# Computed minimum direct gaps across crystals that contain silicon

For 7 crystals that contain silicon I computed the minimum direct gaps with LDA in VASP, and the results are collected in the table below. Before these calculations, all structures had been relaxed with PBE. The mean atomic mass in the table is not a calculated result but follows directly from the formula.

| crystal | mean atomic mass (u) | minimum direct gap (eV) |
|---|---|---|
| SiGe (Amm2) | 50.36 | 0.5 |
| HfSiGeO6 (P2) | 41.69 | 4.2 |
| SiGeSnO6 (P2) | 35.05 | 2.6 |
| ZrSiO4 (I4_1/a) | 30.55 | 4.2 |
| Si4SnC5 (R3m) | 29.11 | 2.6 |
| Sc2SiGeO7 (Cm) | 27.51 | 4.4 |
| SiO2 (Cc) | 20.03 | 5.3 |

There is a general tendency for the mean atomic mass to be lower where the minimum direct gap is larger, with some exceptions. This does not hold for HfSiGeO6 and Si4SnC5: the minimum direct gap of HfSiGeO6 is larger (4.2 eV compared with 2.6 eV), but its mean atomic mass is higher, 41.69 u against 29.11 u. The minimum direct gap spans from 0.5 eV for SiGe up to 5.3 eV for SiO2.